For this exercise I calculated the surface energy and mean nearest-neighbour distance of 19 films with (001) faces with PET-OMat-S, running UPET, and collected the results in the table below.

\begin{tabular}{lrrrr}
\hline
crystal & crystal structure & film & surface energy (J/m²) & mean nearest-neighbour distance (Å) \\
\hline
NiB(001) & Cmcm & 7.5 Å & 2.4 & 1.94 \\
FeB(001) & Pnma & 6.0 Å & 2.8 & 1.91 \\
Co3Se4(001) & C2/m & 10.7 Å & 1.0 & 2.30 \\
GaAs(001) & Pa-3 & 3.5 Å & 0.2 & 2.43 \\
Sc3Ga2N5(001) & C2/m & 9.8 Å & 1.7 & 2.04 \\
Pd(001) & fcc & 5.8 Å & 1.5 & 2.77 \\
Zr2HfN3(001) & Immm & 14.4 Å & 2.1 & 2.22 \\
GaHg(001) & P2\_13 & 8.6 Å & 0.1 & 2.79 \\
TiSi2(001) & Cmcm & 3.6 Å & 1.6 & 2.46 \\
BaZn2(001) & Imma & 10.2 Å & 0.5 & 2.86 \\
HfN(001) & rock salt & 11.2 Å & 1.2 & 2.23 \\
Ag2Te(001) & P2\_1/c & 3.9 Å & 0.2 & 2.75 \\
Cu2Sb(001) & P4/nmm & 6.1 Å & 0.6 & 2.62 \\
Cu(001) & fcc & 5.4 Å & 1.6 & 2.53 \\
Al2Cu(001) & P2/m & 13.2 Å & 0.9 & 2.63 \\
Co5Ru(001) & P2/m & 18.6 Å & 2.2 & 2.49 \\
Al2Ga(001) & I4/mmm & 5.9 Å & 0.8 & 2.91 \\
MnTe2(001) & Fd-3m & 8.2 Å & 0.3 & 2.64 \\
Co2Pd(001) & Immm & 4.0 Å & 2.5 & 2.47 \\
\hline
\end{tabular}

In most cases, the crystals whose surface energy is higher are those whose mean nearest-neighbour distance is smaller. Among the exceptions I count Pd(001) and GaAs(001). Here the crystal with the higher surface energy, Pd(001) (1.5 J/m² against 0.2 J/m²), has the larger mean nearest-neighbour distance (2.77 Å against 2.43 Å). Co5Ru(001) and HfN(001) likewise go against the trend. I get 2.2 J/m² and 1.2 J/m² for the surface energy of Co5Ru(001) and HfN(001), so Co5Ru(001) has the higher surface energy. Its mean nearest-neighbour distance, however, is larger: 2.49 Å for Co5Ru(001) and 2.23 Å for HfN(001). The highest surface energy in the table belongs to FeB(001) (2.8 J/m²), the lowest to GaHg(001) (0.1 J/m²).